We compute the mean nearest-neighbour distance and density of 10 crystals of space group R3m with Stillinger-Weber, using LAMMPS 22 Jul 2025, and collect the results in the table below. The mean atomic mass does not come from the calculations but follows directly from the formula.

```
crystal     mean nearest-neighbour distance (Å)  density (g/cm³)  mean atomic mass (u)
Zn5Se2S3                                  2.371              4.6                  58.1
Zn5Te2SeS2                                2.452              5.0                  72.5
Zn3HgSe4                                  2.471              6.2                  89.1
ZnCd3TeS3                                 2.489              5.1                  78.3
Cd5TeS4                                   2.547              5.1                  81.8
Zn5Te4S                                   2.548              5.4                  86.9
ZnCd3TeSe3                                2.568              5.7                  95.9
Zn3HgTe4                                  2.656              6.4                 113.4
CdHg3Te3Se                                2.706              7.6                 147.0
Cd4HgTe4Se                                2.743              6.3                 124.0
```

The mean atomic mass and the density follow a common trend: where the mean atomic mass is higher, the density is usually higher too. ZnCd3TeSe3 and Zn3HgSe4 illustrate a departure: the mean atomic mass is 95.9 u for ZnCd3TeSe3 and 89.1 u for Zn3HgSe4, but the density of ZnCd3TeSe3 (5.7 g/cm³) is lower than that of Zn3HgSe4 (6.2 g/cm³). A larger volume per atom explains why ZnCd3TeSe3 is less dense than Zn3HgSe4 even with heavier atoms. Its 27.9 Å³ per atom exceeds the 24.0 Å³ of Zn3HgSe4, and density depends on mean atomic mass divided by volume per atom. Of all entries, CdHg3Te3Se shows the highest density, at 7.6 g/cm³, while Zn5Se2S3 shows the lowest density, at 4.6 g/cm³.